### Table: distance to the site's neighbours, maximum gap near the Fermi level and change in volume per atom for niobium-doped crystals

Each row of the table is one of 11 niobium-doped crystals. The distance to the site's neighbours, maximum gap near the Fermi level and change in volume per atom are given for each. The calculations used PBE and were run in the unnamed code.

```
crystal      crystal structure                      defect  mean distance to neighbours (Å)  max. gap near the Fermi level (eV)  change in volume (%)
Zr3HfO8                  P-4m2  Nb-doped, cell of 48 atoms                           2.0056                                3.34                -0.272
ZrHf3O8                   Amm2  Nb-doped, cell of 24 atoms                           2.0104                                3.30                -0.624
Zr3TiO8                  I-42m  Nb-doped, cell of 48 atoms                           1.9795                                3.04                -0.290
HfTiO4                      Cm  Nb-doped, cell of 48 atoms                           2.0419                                3.02                 0.917
Zr4HfO10                  I4/m  Nb-doped, cell of 60 atoms                           2.1884                                2.52                -0.221
ZrHfTi2O8                 Pmm2  Nb-doped, cell of 24 atoms                           2.0153                                2.27                 1.612
SnSiO4                    Cmmm  Nb-doped, cell of 24 atoms                           2.0425                                2.02                -0.191
GeO2                      C2/m  Nb-doped, cell of 36 atoms                           1.9426                                1.49                 3.636
Ti4Co4SbAs3              P-43m  Nb-doped, cell of 24 atoms                           2.4758                                1.16                 0.704
TiCoO3                     R-3  Nb-doped, cell of 40 atoms                           2.0163                                0.32                 1.188
W3MoO12                     P4  Nb-doped, cell of 32 atoms                           1.9359                                0.29                 2.730
```

A rough rule holds in this set. A larger change in volume per atom tends to come with a smaller maximum gap near the Fermi level. Treat it as a tendency only. Here is a case that breaks the rule. Nb-doped ZrHfTi2O8 has a change in volume per atom of 1.612 %, Nb-doped Ti4Co4SbAs3 one of 0.704 %. So the change in volume per atom is larger for Nb-doped ZrHfTi2O8. Its maximum gap near the Fermi level is 2.27 eV, though, and that is larger than 1.16 eV for Nb-doped Ti4Co4SbAs3. A further case is Nb-doped HfTiO4 versus Nb-doped SnSiO4. Nb-doped HfTiO4 has the larger change in volume per atom, 0.917 % compared with -0.191 %. Even so, its maximum gap near the Fermi level is larger. It comes to 3.02 eV, while Nb-doped SnSiO4 has 2.02 eV. The mean maximum gap near the Fermi level is 2.89 eV for the 5 crystals that contain zirconium. It is 1.38 eV for the others in the table. For Nb-doped Zr3HfO8 the maximum gap near the Fermi level is 3.34 eV. No crystal in the table goes above that. For Nb-doped W3MoO12 it is 0.29 eV, and none goes below.